For each of 9 crystals of space group I-42m that contain tellurium, the table lists the formation energy, lattice parameter c, mean nearest-neighbour distance and density. These are computed values, obtained with PET-OMat-S as implemented in UPET 0.3.1.

```
crystal     formation energy (eV/atom)    c (Å)  mean nearest-neighbour distance (Å)  density (g/cm³)
ZnAu2SnTe4                     -0.1901  12.8040                                 2.74            6.918
Ga2InCuTe4                     -0.1713  12.0208                                 2.70            5.188
CdCu2SiTe4                     -0.1832  11.9461                                 2.62            5.631
GaAgHg2Te4                     -0.2239  12.8187                                 2.75            6.598
CdCu2GeTe4                     -0.1894  12.1331                                 2.64            5.787
CoCu2GeTe4                     -0.0444  11.8667                                 2.55            5.988
CdAu2GeTe4                     -0.1509  12.6598                                 2.73            6.912
Zn2AlAgTe4                     -0.4196  12.2978                                 2.68            5.281
Cu2HgSiTe4                     -0.1176  11.9181                                 2.62            6.253
```

On the whole, a larger mean nearest-neighbour distance goes together with a larger lattice parameter c in this table. One exception is Ga2InCuTe4. Its mean nearest-neighbour distance is larger than that of CdCu2GeTe4 (2.70 Å against 2.64 Å), and still its lattice parameter c, at 12.0208 Å, is smaller than that of CdCu2GeTe4, at 12.1331 Å.